Using r2SCAN in VASP, we obtained the lattice parameters a of 6 crystals of the Cu3Au type. The table shows them. The mean atomic mass comes from the chemical formula, not from the calculations.

| crystal | mean atomic mass (u) | a (Å) |
|---|---|---|
| K3Br | 49.3 | 5.89 |
| Mo3Si | 79.0 | 3.90 |
| Cd3C | 87.3 | 4.12 |
| Cu3Pt | 96.4 | 3.69 |
| Cs3Al | 106.4 | 6.32 |
| HfTe3 | 140.3 | 4.72 |

In this table, lattice parameter a and mean atomic mass show no clear relation. The largest lattice parameter a in the table belongs to Cs3Al (6.32 Å). The smallest lattice parameter a belongs to Cu3Pt (3.69 Å).